## Table of minimum direct gaps for crystals of space group P4/mmm

Listed below are 12 crystals of space group P4/mmm with their minimum direct gaps. The values were calculated in VASP at the PBE0 level. All crystals were taken in structures that had already been relaxed with PBEsol. Unlike the other columns, the mean atomic mass followed directly from the chemical formula.

| crystal | mean atomic mass (u) | minimum direct gap (eV) |
|---|---|---|
| YSc5N6 | 33 | 1.59 |
| Sc5GaN6 | 32 | 1.80 |
| CsGeI2F | 96 | 1.91 |
| Ti2SnPbO6 | 52 | 2.78 |
| ScInN2 | 47 | 2.82 |
| HfTi2Pb3O9 | 69 | 3.64 |
| Ti2SnPb3O9 | 65 | 3.66 |
| TiSnPb2O6 | 68 | 3.75 |
| Ba3ZrTi2O9 | 50 | 4.02 |
| Ca3ZrTi2O9 | 30 | 4.15 |
| Sr3ZrTi2O9 | 40 | 4.31 |
| KLaSn2O6 | 51 | 4.36 |

The minimum direct gap ranged from 1.59 eV for YSc5N6 to 4.36 eV for KLaSn2O6. The minimum direct gap and the mean atomic mass appeared unrelated across the table.

Averaged over the 8 crystals that contain oxygen, the minimum direct gap was 3.83 eV. For the rest it was 2.03 eV. The minimum direct gap showed no steady trend down the group in the series Ca3ZrTi2O9 4.15 eV, Sr3ZrTi2O9 4.31 eV, Ba3ZrTi2O9 4.02 eV.